### Computed Poisson's ratio, transverse speed of sound and density across crystals that contain sodium

Using the unnamed code with r2SCAN, we calculated the Poisson's ratio, transverse speed of sound and density of 7 crystals that contain sodium. The results are tabulated here.

```
crystal,structure,Poisson's ratio,transverse speed of sound (km/s),density (g/cm³)
KNaAl2Te4,I422,0.2558,1.771,4.172
NaScZn4P4,P2/m,0.2311,3.450,4.245
NaSbSe2,R-3m,0.2430,2.257,4.863
NaCu2,cubic Laves,0.2774,2.585,5.474
Ba2NaCu2AgO4,P-1,0.3565,1.631,5.498
NaAuO,Cmme,0.4357,0.959,7.069
NaLuRhSb,F-43m,0.2941,2.232,9.273
```

Crystals with a higher Poisson's ratio tend to have a higher density as well. An exception is KNaAl2Te4, whose Poisson's ratio of 0.2558 exceeds that of NaScZn4P4 (0.2311), yet whose density (4.172 g/cm³) is lower than that of NaScZn4P4 (4.245 g/cm³). The highest density in the table belongs to NaLuRhSb (9.273 g/cm³), the lowest to KNaAl2Te4 (4.172 g/cm³).